**How films that contain niobium compare: work function and density of states near the Fermi level**

Here are 7 films that contain niobium with their work function and density of states near the Fermi level. None of these numbers were measured. They come from LDA calculations run in GPAW 26.7.0. These calculations start from structures that were already relaxed with r2SCAN.

```json
[
  {"crystal": "HfNbC2(110)", "crystal structure": "P4/mmm", "film": "6.8 Å", "work function (eV)": 3.69, "DOS within 0.2 eV of the Fermi level (states/eV per atom)": 0.3},
  {"crystal": "Ta2NbC3(001)", "crystal structure": "Cmcm", "film": "4.4 Å", "work function (eV)": 3.81, "DOS within 0.2 eV of the Fermi level (states/eV per atom)": 0.4},
  {"crystal": "NbN(10-10)", "crystal structure": "NiAs type", "film": "10.1 Å", "work function (eV)": 4.31, "DOS within 0.2 eV of the Fermi level (states/eV per atom)": 0.4},
  {"crystal": "TiNbO4(100)", "crystal structure": "Cmmm", "film": "13.2 Å", "work function (eV)": 5.32, "DOS within 0.2 eV of the Fermi level (states/eV per atom)": 0.5},
  {"crystal": "TaNbC2(11-20)", "crystal structure": "P-6m2", "film": "7.4 Å", "work function (eV)": 4.42, "DOS within 0.2 eV of the Fermi level (states/eV per atom)": 0.5},
  {"crystal": "NbP(11-20)", "crystal structure": "WC type", "film": "6.6 Å", "work function (eV)": 4.38, "DOS within 0.2 eV of the Fermi level (states/eV per atom)": 0.7},
  {"crystal": "Ta2NbIr(110)", "crystal structure": "Heusler", "film": "9.0 Å", "work function (eV)": 4.88, "DOS within 0.2 eV of the Fermi level (states/eV per atom)": 0.8}
]
```

Ta2NbIr(110) has the highest density of states near the Fermi level in the table, at 0.8 states/eV per atom. HfNbC2(110) has the lowest, at 0.3 states/eV per atom. Crystals with a higher density of states near the Fermi level mostly have a larger work function as well. The rule is not strict, though. The tendency does not hold for NbP(11-20) and TiNbO4(100). With 0.7 states/eV per atom against 0.5 states/eV per atom, NbP(11-20) has the higher density of states near the Fermi level, but with 4.38 eV against 5.32 eV, its work function is smaller. On average, the density of states near the Fermi level is 0.4 states/eV per atom for the 3 crystals that contain carbon, and 0.6 states/eV per atom for the others.